Crystals with the half-Heusler structure: electron–phonon coupling constant, density and lattice parameter a

For this table I ran ABINIT with PBEsol on 8 crystals with the half-Heusler structure and took their electron–phonon coupling constant, density and lattice parameter a from the output.

| crystal | electron–phonon coupling λ | density (g/cm³) | a (Å) |
|---|---|---|---|
| MgAgSn | 0.30 | 6.208 | 6.451 |
| ZnNiSb | 0.30 | 8.123 | 5.858 |
| InNiSn | 0.26 | 8.357 | 6.147 |
| MgCuSn | 0.26 | 5.881 | 6.156 |
| MgNiSb | 0.25 | 6.250 | 6.015 |
| InNiSb | 0.25 | 8.263 | 6.192 |
| PtRhSi | 0.16 | 12.324 | 5.601 |
| CoPtSi | 0.14 | 11.581 | 5.449 |

There is a loose tendency for crystals with a higher density to have a smaller electron–phonon coupling constant. Compare ZnNiSb with MgCuSn. The density of ZnNiSb is 8.123 g/cm³, that of MgCuSn 5.881 g/cm³, but the electron–phonon coupling constant of ZnNiSb, 0.30, is larger than that of MgCuSn, 0.26.

A further case is InNiSn compared with MgNiSb. With 8.357 g/cm³ against 6.250 g/cm³, InNiSn has a higher density, though its electron–phonon coupling constant is larger, at 0.26 for InNiSn and 0.25 for MgNiSb. If I take only the 3 crystals that contain tin, the electron–phonon coupling constant averages 0.27. The others average 0.22.